# Minimum optical phonon frequency and band gap of crystals of two elements

Listed are 8 crystals of two elements with their minimum optical phonon frequency and band gap, all computed at the rev-vdW-DF2 level in VASP 6.6.1.

| crystal | structure | min. optical phonon at Γ (cm⁻¹) | band gap (eV) |
|---|---|---|---|
| ZrI4 | P-43m | 37.0 | 2.39 |
| ZnTe | R-3m | 25.2 | 0.66 |
| GeTe | R3m | 83.0 | 0.54 |
| SnI4 | P-43m | 41.0 | 0.48 |
| PdCl2 | C2/m | 52.5 | 0.48 |
| NiPd3 | Cu3Au type | 146.6 | 0.00 |
| TaN | NiAs type | 120.4 | 0.00 |
| Mg2Pd | antifluorite | 192.8 | 0.00 |

A larger band gap tends to go with a lower minimum optical phonon frequency. Against this, GeTe has a larger band gap than SnI4 (0.54 eV against 0.48 eV) but a higher minimum optical phonon frequency (83.0 cm⁻¹ against 41.0 cm⁻¹).